**Formation energy and volume per atom of crystals of space group Pm-3**

Listed below are 8 crystals of space group Pm-3 together with their formation energy and volume per atom, as obtained from calculations with r2SCAN in GPAW.

```
crystal	formation energy (eV/atom)	volume per atom (Å³)
Ta6SiGe	-0.24	16.85
Nb6GaGe	-0.29	17.09
Nb6AlGa	-0.24	17.28
Nb6GaSn	-0.22	17.92
Nb6AlIn	-0.15	18.02
Nb6GaPb	-0.10	18.18
Nb6AlPb	-0.11	18.28
Nb6SnPb	-0.11	18.88
```

Of all crystals listed, Nb6SnPb shows the largest volume per atom (18.88 Å³). At the other end of the range stands Ta6SiGe, with 16.85 Å³. In general, the volume per atom is larger where the formation energy is higher. Against this tendency, Nb6GaPb has a higher formation energy than Nb6SnPb (−0.10 eV/atom and −0.11 eV/atom) but a smaller volume per atom (18.18 Å³ and 18.88 Å³).